This table summarises the mean nearest-neighbour distance, work function, surface energy and density of states near the Fermi level of 9 films that contain chromium. Each value comes from an r2SCAN calculation run in VASP.

| crystal | crystal structure | film | mean nearest-neighbour distance (Å) | work function (eV) | surface energy (J/m²) | DOS within 0.2 eV of the Fermi level (states/eV per atom) |
|---|---|---|---|---|---|---|
| CrMoSi2(001) | P2_1 | 9.4 Å | 2.392 | 3.974 | 2.3 | 0.663 |
| Cr2In(110) | I4/mmm | 8.5 Å | 2.335 | 4.733 | 1.4 | 0.601 |
| CrP2(100) | C2/m | 7.1 Å | 2.307 | 4.713 | 1.5 | 0.481 |
| Sr2CrO4(001) | I4/mmm | 18.8 Å | 2.104 | 3.085 | 0.7 | 0.440 |
| HfTiCrN3(010) | Imm2 | 4.3 Å | 2.087 | 2.983 | 1.3 | 0.270 |
| Nb2CrCN2(010) | Imm2 | 4.3 Å | 2.081 | 3.439 | 1.3 | 0.380 |
| Nb2Cr2CN(110) | P4mm | 4.3 Å | 2.055 | 3.930 | 2.1 | 0.498 |
| CrO2(100) | P4_2/mnm | 11.0 Å | 1.855 | 6.617 | 1.3 | 0.310 |
| CrB4(010) | Pnnm | 8.2 Å | 1.759 | 5.973 | 4.2 | 0.292 |

The density of states near the Fermi level ranges from 0.270 states/eV per atom for HfTiCrN3(010) to 0.663 states/eV per atom for CrMoSi2(001). There is a broad tendency for a larger mean nearest-neighbour distance to go with a higher density of states near the Fermi level. The tendency does not hold for Sr2CrO4(001) and Nb2Cr2CN(110). The mean nearest-neighbour distance is 2.104 Å for Sr2CrO4(001) and 2.055 Å for Nb2Cr2CN(110), while the density of states near the Fermi level is 0.440 states/eV per atom and 0.498 states/eV per atom respectively, so the density of states near the Fermi level of Sr2CrO4(001) is lower.